**Results for crystals that contain cadmium: heat capacity at 300 K, minimum optical phonon frequency, bulk modulus and basal-plane thermal expansion coefficient at 300 K**

The table below lists the heat capacity at 300 K, minimum optical phonon frequency, bulk modulus and basal-plane thermal expansion coefficient at 300 K of 6 crystals that contain cadmium, calculated with PET-OMAD-S in UPET.

| crystal | isobaric heat capacity at 300 K (J/(K·mol of atoms)) | min. optical phonon at Γ (cm⁻¹) | bulk modulus (GPa) | basal-plane thermal expansion coefficient at 300 K (×10⁻⁶/K) |
|---|---|---|---|---|
| CdS (NiAs type) | 24.8 | 61.5 | 77.84 | 15.4 |
| CdSe (NiAs type) | 25.3 | 63.1 | 69.03 | 11.3 |
| CdZnS2 (P3m1) | 23.0 | 53.9 | 66.12 | 5.7 |
| CdPb2S3 (P-3m1) | 25.0 | 47.1 | 62.09 | -1.5 |
| CaCd2P2 (P-3m1) | 23.8 | 75.1 | 61.45 | 17.3 |
| SrCd2As2 (P-3m1) | 24.7 | 61.0 | 51.51 | 12.3 |

At the upper end of the minimum optical phonon frequency values is CaCd2P2 with 75.1 cm⁻¹. At the lower end is CdPb2S3 with 47.1 cm⁻¹. The minimum optical phonon frequency and the basal-plane thermal expansion coefficient at 300 K broadly rise together. Crystals with a higher minimum optical phonon frequency mostly also have a larger basal-plane thermal expansion coefficient at 300 K. An exception is CdSe: its minimum optical phonon frequency (63.1 cm⁻¹) is higher than that of CdS (61.5 cm⁻¹), yet its basal-plane thermal expansion coefficient at 300 K (11.3 ×10⁻⁶/K) is smaller than that of CdS (15.4 ×10⁻⁶/K). Of the crystals listed, 3 contain sulfur. Their mean minimum optical phonon frequency is 54.2 cm⁻¹, while the others have a mean of 66.4 cm⁻¹.